Computed band gap, formation energy, mean nearest-neighbour distance and density for crystals of space group Fd-3m that contain selenium

Below are the band gap, formation energy, mean nearest-neighbour distance and density of 9 crystals of space group Fd-3m that contain selenium, obtained from PBE calculations in VASP 6.6.1.

```
crystal   band gap (eV)  formation energy (eV/atom)  mean nearest-neighbour distance (Å)  density (g/cm³)
CsMo2Se6           0.00                      −0.279                               2.6841              4.5
NaBiSe2            1.39                      −0.737                               2.9991              5.9
CsW2Se6            0.00                      −0.239                               2.6851              5.5
SrSnSe2            1.48                      −1.208                               3.0967              5.0
SnSe2              0.36                      −0.330                               2.7518              5.4
Pb2SeS             0.45                      −0.555                               3.0366              7.6
Co3Se4             0.00                      −0.286                               2.2965              6.9
Sn2SeS             0.00                      −0.417                               2.9551              5.5
CsSb2Se6           0.00                      −0.180                               2.8316              4.5
```

At the top of the mean nearest-neighbour distance scale stands SrSnSe2 with 3.0967 Å, at the bottom Co3Se4 with 2.2965 Å. Ordered by band gap, the crystals fall roughly into the same order of mean nearest-neighbour distance. Compared with Sn2SeS, SnSe2 has a larger band gap (0.36 eV against 0.00 eV) but a smaller mean nearest-neighbour distance (2.7518 Å against 2.9551 Å), contrary to the trend.